Calculations with PBE in the unnamed plane-wave code gave the shortest interatomic distances of 6 crystals of the CsCl type that contain phosphorus. These values are collected in the table. The mean atomic mass is not a calculated result. It follows from the formula.

| crystal | mean atomic mass (u) | shortest distance (Å) |
|---|---|---|
| LaP | 84.94 | 3.15 |
| SbP | 76.37 | 2.99 |
| InP | 72.90 | 2.99 |
| NbP | 61.94 | 2.69 |
| TiP | 39.42 | 2.66 |
| MoP | 63.46 | 2.60 |

In most pairs of crystals, the one with the larger shortest interatomic distance also has the higher mean atomic mass. NbP and MoP break the tendency. With 2.69 Å, the shortest interatomic distance of NbP is larger than the 2.60 Å of MoP. Its mean atomic mass, 61.94 u, is lower than the 63.46 u of MoP. The shortest interatomic distance ranges from 2.60 Å for MoP to 3.15 Å for LaP.